Using GPAW 26.7.0 and r2SCAN, the formation energy and band gap were calculated for 8 crystals of space group P4mm that contain oxygen. The results are tabulated below. The mean atomic mass given in the table is derived from the composition alone.

<table>
<tr><th>crystal</th><th>formation energy (eV/atom)</th><th>band gap (eV)</th><th>mean atomic mass (u)</th></tr>
<tr><td>Sr2ZrHfO6</td><td>−3.5847</td><td>4.106</td><td>54.1</td></tr>
<tr><td>SrCaZr2O6</td><td>−3.5099</td><td>3.841</td><td>40.6</td></tr>
<tr><td>Sr2ZrTiO6</td><td>−3.4912</td><td>3.015</td><td>41.0</td></tr>
<tr><td>MgTiO3</td><td>−2.9693</td><td>3.420</td><td>24.0</td></tr>
<tr><td>NaZr2BiO6</td><td>−2.7705</td><td>3.336</td><td>51.0</td></tr>
<tr><td>ZrHfPb2O6</td><td>−2.7270</td><td>2.607</td><td>78.0</td></tr>
<tr><td>ZrHfSn2O6</td><td>−2.6132</td><td>1.633</td><td>60.3</td></tr>
<tr><td>ZrHfGe2O6</td><td>−2.4114</td><td>1.661</td><td>51.1</td></tr>
</table>

The band gap is largest for Sr2ZrHfO6 and smallest for ZrHfSn2O6, with values of 4.106 eV and 1.633 eV respectively. In general, the formation energy falls as the band gap rises, though not in every case. The trend does not hold for MgTiO3 and Sr2ZrTiO6. Although the band gap of MgTiO3 is larger (3.420 eV compared with 3.015 eV), its formation energy of −2.9693 eV/atom is higher than the −3.4912 eV/atom of Sr2ZrTiO6. Going down the group, the band gap rises at some steps and falls at others (ZrHfGe2O6 1.661 eV, ZrHfSn2O6 1.633 eV, ZrHfPb2O6 2.607 eV).